Films that contain titanium: calculated density of states near the Fermi level and work function

We compute the density of states near the Fermi level and work function of 15 films that contain titanium with r2SCAN, using the unnamed plane-wave code, and collect the results in the table below. A preceding relaxation with PBEsol provides the crystal structures used here.

| crystal | crystal structure | film | DOS within 0.2 eV of the Fermi level (states/eV per atom) | work function (eV) |
|---|---|---|---|---|
| TiMo(100) | Cmmm | 9.4 Å | 1.2 | 3.7 |
| TiNi2Pt2Mo(010) | Cm | 4.1 Å | 1.1 | 4.5 |
| TiGaNi(10-10) | P-62m | 17.4 Å | 0.7 | 4.3 |
| ZrTiSi2(100) | P2_1/m | 5.1 Å | 0.6 | 3.7 |
| TiSb2(101) | I4/mcm | 8.7 Å | 0.6 | 4.1 |
| TiNiSi(100) | Pnma | 6.1 Å | 0.6 | 4.7 |
| TiWSi2Ge2(110) | F222 | 6.2 Å | 0.5 | 4.4 |
| HfTiSi4(110) | F222 | 8.4 Å | 0.5 | 4.1 |
| TiTaSi4(110) | F222 | 8.3 Å | 0.5 | 4.2 |
| TiO(100) | C2/m | 9.7 Å | 0.5 | 2.6 |
| Hf2TiNbC4(010) | C2/m | 4.8 Å | 0.4 | 3.7 |
| TiTaCN(11-20) | R3m | 4.6 Å | 0.4 | 3.8 |
| TiWC2(11-20) | R-3m | 6.1 Å | 0.4 | 4.2 |
| Ti4C3N(11-20) | R-3m | 7.6 Å | 0.3 | 3.9 |
| TiVO4(100) | P-42_1m | 4.6 Å | 0.2 | 5.5 |

The work function ranges from 2.6 eV for TiO(100) to 5.5 eV for TiVO4(100). Across the table, the density of states near the Fermi level gives no clear indication of the work function.